Here we look at 12 crystals that contain aluminium. Their volume per atom and density of states near the Fermi level, given in the table, come from calculations with LDA carried out in CP2K.

```
crystal	volume per atom (Å³)	DOS within 0.2 eV of the Fermi level (states/eV per atom)
Al2CoNi (P4/mmm)	11.057	0.54
AlNi (P2_13)	11.480	0.34
Y2AlBN4 (Pmm2)	11.934	0.04
Al2SeO2 (I4/mmm)	12.019	0.13
Al2InAsN4 (P-42m)	12.461	0.14
Al4Ni3 (C2/m)	13.482	0.48
Al2Ga (CdI2 type)	16.035	0.37
Zr6Al2CO (C2/m)	16.817	0.64
AlCuSn (Fmmm)	16.957	0.36
LaAl2 (cubic Laves)	21.408	0.64
Al3Sb2N (P3m1)	21.591	0.24
AlBiSb2Te6 (R3m)	30.347	0.07
```

Averaging the density of states near the Fermi level over the 3 crystals that contain nitrogen gives 0.14 states/eV per atom, compared with 0.40 states/eV per atom for the rest. The volume per atom does not follow the density of states near the Fermi level in any obvious way here.